# Computed band gaps for a set of crystals that contain indium

We compute the band gaps of 10 crystals that contain indium with HSE03, using the unnamed plane-wave code, and collect the results in the table below. The geometries stem from an earlier relaxation at the r2SCAN level. Unlike the other columns, the mean atomic mass is not a calculated result. It follows from the formula alone.

```
crystal       structure  mean atomic mass (u)  band gap (eV)
Sc2AlInO6            R3                  32.8           5.28
YSc8Ga2InN12       C2/m                  36.3           1.30
Sc4InN5          I4/mmm                  36.5           1.06
Al3In2N5           Immm                  38.1           3.06
AlGa3InP5           R3m                  50.6           1.84
AlIn3N4              Pm                  53.4           1.23
InB3Sb2P2           R3m                  56.6           0.51
AlIn6As7             Cm                  88.6           0.52
In2SbN              R3m                  91.4           0.00
In5Sb2AsP2           Cm                  95.4           0.28
```

The band gap and the mean atomic mass run in opposite directions: where the band gap is larger, the mean atomic mass is usually lower. The trend does not hold for Al3In2N5 and YSc8Ga2InN12. Although the band gap of Al3In2N5 is larger (3.06 eV against 1.30 eV), its mean atomic mass is higher (38.1 u against 36.3 u). The 3 crystals that contain antimony have a mean band gap of 0.26 eV, and the remaining ones a mean band gap of 2.04 eV. With 5.28 eV, Sc2AlInO6 reaches the largest band gap of the set. In2SbN marks the other end with 0.00 eV. Although the band gap of InB3Sb2P2 (0.51 eV) is close to that of AlIn6As7 (0.52 eV), their mean atomic mass differs clearly, at 56.6 u and 88.6 u.